The table lists the formation energy, effective electron mass, minimum direct gap and effective hole mass of 7 crystals of space group R-3, calculated with HSE06 in VASP.

\begin{tabular}{lrrrr}
\hline
crystal & formation energy (eV/atom) & electron mass (mₑ) & minimum direct gap (eV) & hole mass (mₑ) \\
\hline
La2MgHfO6 & -3.52 & 1.51 & 6.5 & 1.053 \\
InPF6 & -2.57 & 0.74 & 6.1 & 3.709 \\
InAsF6 & -2.18 & 0.71 & 5.2 & 3.761 \\
La2MgSiO6 & -3.33 & 0.70 & 5.8 & 1.720 \\
MgGeS3 & -0.67 & 0.52 & 2.1 & 0.630 \\
Ba2BiSbO6 & -2.10 & 0.35 & 4.0 & 0.683 \\
ZnGeO3 & -1.68 & 0.27 & 4.6 & 1.991 \\
\hline
\end{tabular}

In this table, the minimum direct gap tends to fall as the formation energy rises. The tendency does not hold for InPF6 and La2MgSiO6. With −2.57 eV/atom against −3.33 eV/atom, InPF6 leads in formation energy, while its minimum direct gap of 6.1 eV is larger than the 5.8 eV of La2MgSiO6.